# Table of outward shift of the neighbours, defect formation energy and maximum shift of a host atom for point defects in crystals that contain cadmium

Listed below are 13 point defects in crystals that contain cadmium with their outward shift of the neighbours, defect formation energy and maximum shift of a host atom, as calculated with PBEsol in VASP 6.6.1.

```json
[
  {"crystal": "Cd2TeS", "crystal structure": "R3m", "defect": "Te-on-S antisite, cell of 28 atoms", "mean outward shift of neighbours (Å)": 0.2, "defect formation energy (eV)": 0.3, "max. shift of a host atom (Å)": 0.247},
  {"crystal": "MgZn2Cd3O6", "crystal structure": "P3m1", "defect": "Cd-on-Mg antisite, cell of 48 atoms", "mean outward shift of neighbours (Å)": 0.2, "defect formation energy (eV)": 3.3, "max. shift of a host atom (Å)": 0.189},
  {"crystal": "MgZn4Cd3O8", "crystal structure": "P3m1", "defect": "Mg-on-Zn antisite (site 2 of 2), cell of 32 atoms", "mean outward shift of neighbours (Å)": 0.0, "defect formation energy (eV)": -2.5, "max. shift of a host atom (Å)": 0.016},
  {"crystal": "Mg2ZnCdS4", "crystal structure": "R3m", "defect": "Mg vacancy (site 2 of 2), cell of 31 atoms", "mean outward shift of neighbours (Å)": 0.0, "defect formation energy (eV)": 5.7, "max. shift of a host atom (Å)": 0.074},
  {"crystal": "CdAg3", "crystal structure": "P6_3/mmc", "defect": "Ag vacancy, cell of 23 atoms", "mean outward shift of neighbours (Å)": 0.0, "defect formation energy (eV)": 0.7, "max. shift of a host atom (Å)": 0.103},
  {"crystal": "Mg3CdCu8", "crystal structure": "P-4m2", "defect": "Cu-on-Mg antisite (next to 12 Cu and 4 Mg), cell of 24 atoms", "mean outward shift of neighbours (Å)": 0.0, "defect formation energy (eV)": 0.9, "max. shift of a host atom (Å)": 0.115},
  {"crystal": "Cd5Sn", "crystal structure": "R32", "defect": "Cd vacancy (next to 10 Cd and 2 Sn), cell of 23 atoms", "mean outward shift of neighbours (Å)": -0.1, "defect formation energy (eV)": 0.3, "max. shift of a host atom (Å)": 0.316},
  {"crystal": "MgZn4CdO6", "crystal structure": "Pmm2", "defect": "O vacancy (next to 1 Mg and 3 Zn), cell of 23 atoms", "mean outward shift of neighbours (Å)": -0.1, "defect formation energy (eV)": 4.3, "max. shift of a host atom (Å)": 0.290},
  {"crystal": "ZnCdTeSe", "crystal structure": "P3m1", "defect": "Te vacancy, cell of 35 atoms", "mean outward shift of neighbours (Å)": -0.1, "defect formation energy (eV)": 2.9, "max. shift of a host atom (Å)": 1.176},
  {"crystal": "Zn2Cd2SeS3", "crystal structure": "Pm", "defect": "S vacancy (site 3 of 3), cell of 31 atoms", "mean outward shift of neighbours (Å)": -0.3, "defect formation energy (eV)": 2.2, "max. shift of a host atom (Å)": 0.649},
  {"crystal": "ZnCdAsCl", "crystal structure": "R3m", "defect": "Zn vacancy, cell of 27 atoms", "mean outward shift of neighbours (Å)": -0.3, "defect formation energy (eV)": 1.8, "max. shift of a host atom (Å)": 0.320},
  {"crystal": "Cd2SeS", "crystal structure": "P-4m2", "defect": "Se vacancy, +1.5% biaxial strain in the (001) plane, cell of 31 atoms", "mean outward shift of neighbours (Å)": -0.4, "defect formation energy (eV)": 2.8, "max. shift of a host atom (Å)": 0.646},
  {"crystal": "Cd3SeS2", "crystal structure": "P3m1", "defect": "S vacancy (site 1 of 4), cell of 35 atoms", "mean outward shift of neighbours (Å)": -0.4, "defect formation energy (eV)": 2.7, "max. shift of a host atom (Å)": 0.817}
]
```

No crystal in the table exceeded the Mg vacancy in Mg2ZnCdS4 in defect formation energy, which came to 5.7 eV, and none fell below the Mg-on-Zn antisite in MgZn4Cd3O8, at -2.5 eV. In these data, the defect formation energy did not follow the maximum shift of a host atom in any recognisable way. The energies listed were for neutral defects, where atoms were exchanged with the pure elements.